Band gaps of crystals of space group Cm

The band gaps listed here for 9 crystals of space group Cm are calculated values. We obtained them with WC in FLEUR. All crystal structures were first relaxed with PBEsol, and the calculations were then done on those structures. The mean atomic mass is included for reference. It follows from the formula and involves no calculation of the crystal.

| crystal | band gap (eV) | mean atomic mass (u) |
|---|---|---|
| Ge2Sb2Te5 | 0.0 | 114.1 |
| Si5GeSn2 | 0.0 | 56.3 |
| AlSb | 0.0 | 74.4 |
| GeSn2Sb | 0.0 | 108.0 |
| YSc3AlN5 | 0.3 | 32.1 |
| YSc3GaN5 | 0.4 | 36.4 |
| YSc3InN5 | 0.7 | 40.9 |
| Lu2AlGaS5O | 0.9 | 62.3 |
| Sc2Al3GaN6 | 1.4 | 27.1 |

Across the table, a higher mean atomic mass tends to go with a smaller band gap. Lu2AlGaS5O and YSc3AlN5 go against this tendency. Lu2AlGaS5O has the higher mean atomic mass of the two (62.3 u against 32.1 u), yet its band gap (0.9 eV) is larger than that of YSc3AlN5 (0.3 eV). Of the crystals in the table, 3 contain gallium. Their band gap averages 0.9 eV, while the other crystals average 0.2 eV.